We calculated the electron affinity, ionisation energy and band gap of 6 films that contain gallium with PBE in CP2K. The table reports the results. Before these calculations, the structures were relaxed with LDA.

| crystal | crystal structure | film | electron affinity (eV) | ionisation energy (eV) | band gap (eV) |
|---|---|---|---|---|---|
| AlGaInN3(001) | P2_1 | 4.9 Å | 4.41 | 5.758 | 1.35 |
| Ga2S3(110) | Imm2 | 13.7 Å | 4.09 | 6.395 | 2.31 |
| GaSb(110) | zinc blende | 17.1 Å | 3.86 | 4.354 | 0.50 |
| Ga3AlN4(010) | Cm | 6.3 Å | 3.63 | 5.808 | 2.18 |
| LiGaO2(11-20) | R-3m | 7.2 Å | 3.19 | 5.751 | 2.56 |
| RbGaF4(100) | I-4m2 | 3.7 Å | 2.97 | 7.612 | 4.64 |

The band gap broadly follows the ionisation energy. The tendency does not hold for Ga3AlN4(010) and LiGaO2(11-20). Although the ionisation energy is higher for Ga3AlN4(010), at 5.808 eV compared with 5.751 eV, its band gap of 2.18 eV is smaller than the 2.56 eV of LiGaO2(11-20). The ionisation energy ranges from 4.354 eV for GaSb(110) to 7.612 eV for RbGaF4(100).